The volume per atom and density of crystals of space group P6/mmm from calculation

I ran BLYP calculations in VASP for 9 crystals of space group P6/mmm, and the table gives their volume per atom and density. Unlike the other columns, the mean atomic mass follows from the formula alone and needs no calculation.

| crystal | volume per atom (Å³) | mean atomic mass (u) | density (g/cm³) |
|---|---|---|---|
| Mn | 11.2 | 54.9 | 8.15 |
| CeRh3B2 | 14.2 | 78.4 | 9.20 |
| Ru | 14.8 | 101.1 | 11.31 |
| Ti | 17.6 | 47.9 | 4.53 |
| Li | 19.8 | 6.9 | 0.58 |
| Ga | 22.1 | 69.7 | 5.24 |
| Lu | 29.7 | 175.0 | 9.77 |
| TlBi2 | 35.8 | 207.4 | 9.64 |
| Tl | 36.0 | 204.4 | 9.44 |

Where the density is higher, the mean atomic mass is mostly higher too. The tendency does not hold for Ru and TlBi2. With 11.31 g/cm³ against 9.64 g/cm³, Ru has the higher density, but its mean atomic mass, 101.1 u, is lower than that of TlBi2, 207.4 u. I find TlBi2 to be less dense than Ru although its atoms are heavier on average. The larger volume per atom accounts for this: 35.8 Å³ for TlBi2 and 14.8 Å³ for Ru. At the top of the density range is Ru with 11.31 g/cm³, and at the bottom is Li with 0.58 g/cm³.